## Survey of mean nearest-neighbour distance, Young's modulus and bulk modulus across crystals that contain cobalt

The table lists 9 crystals that contain cobalt with their mean nearest-neighbour distance, Young's modulus and bulk modulus. All values were calculated with MACE-MPA-0 in MACE.

| crystal | mean nearest-neighbour distance (Å) | Young's modulus (GPa) | bulk modulus (GPa) |
|---|---|---|---|
| Al2CoPtMo12 (Fm-3) | 2.54 | 244 | 250.21 |
| Ga2Fe3Co3Rh2 (P4mm) | 2.51 | 229 | 192.07 |
| Co5Pd3 (P-6m2) | 2.52 | 181 | 176.56 |
| CoCu (NiAs type) | 2.50 | 187 | 169.89 |
| CoNiCu2 (P2/c) | 2.48 | 168 | 161.30 |
| Mn3CoTe4 (C2/m) | 2.75 | 60 | 39.64 |
| CrCoRuSi (F-43m) | 2.51 | 165 | 218.74 |
| MnFeCo3Pd3 (P2/m) | 2.60 | 192 | 164.30 |
| LaCo4Ni (Cmmm) | 2.50 | 122 | 126.30 |

Knowing the Young's modulus of a crystal in this table does not tell us much about its mean nearest-neighbour distance. The mean nearest-neighbour distance spans a range from 2.48 Å for CoNiCu2 to 2.75 Å for Mn3CoTe4.